Calculated mean nearest-neighbour distance and formation energy for crystals that contain nitrogen

The table below lists the mean nearest-neighbour distance and formation energy of 15 crystals that contain nitrogen, all calculated with PET-MAD-S 1.6 in UPET 0.3.1.

| crystal | mean nearest-neighbour distance (Å) | formation energy (eV/atom) |
|---|---|---|
| Ca2InN (Cmcm) | 2.52 | -0.84 |
| Zr2CN (Fd-3m) | 2.32 | -1.59 |
| Hf3Nb5C2N6 (Amm2) | 2.21 | -1.35 |
| ZrHfTiN3 (P3m1) | 2.21 | -1.94 |
| Zr3TiN2 (Pm) | 2.20 | -1.41 |
| TaWCN (Pmn2_1) | 2.19 | -0.66 |
| Sc2AlInN4 (R-3m) | 2.19 | -1.40 |
| WMoN2 (C2/m) | 2.17 | -0.41 |
| Al2GaIn5Sb2N6 (Pm) | 2.11 | -0.39 |
| Hf2Ti3Mo3N8 (Pm) | 2.11 | -1.35 |
| Al2PN (P-4m2) | 2.09 | -0.92 |
| ScAl3Ga2N6 (C2/m) | 2.03 | -1.16 |
| MgSiN2 (P-6m2) | 1.85 | 0.36 |
| GaInBN3 (P3m1) | 1.78 | -0.18 |
| Ag2SeC2SN2 (Pm) | 1.57 | 0.23 |

In this set, ZrHfTiN3 has the lowest formation energy, at -1.94 eV/atom, and MgSiN2 the highest formation energy, at 0.36 eV/atom. There is a general tendency here: where the formation energy is higher, the mean nearest-neighbour distance is usually smaller.

Comparing Ca2InN and Sc2AlInN4 shows an exception. The formation energy is higher for Ca2InN (-0.84 eV/atom) than for Sc2AlInN4 (-1.40 eV/atom). The mean nearest-neighbour distance, however, is larger for Ca2InN (2.52 Å) than for Sc2AlInN4 (2.19 Å). WMoN2 and ScAl3Ga2N6 go against the tendency as well. With -0.41 eV/atom, WMoN2 has the higher formation energy (the figure for ScAl3Ga2N6 is -1.16 eV/atom), but at 2.17 Å its mean nearest-neighbour distance is larger than that of ScAl3Ga2N6, 2.03 Å. Taking only the 3 crystals that contain zirconium, the mean formation energy is -1.65 eV/atom. For the others it is -0.67 eV/atom.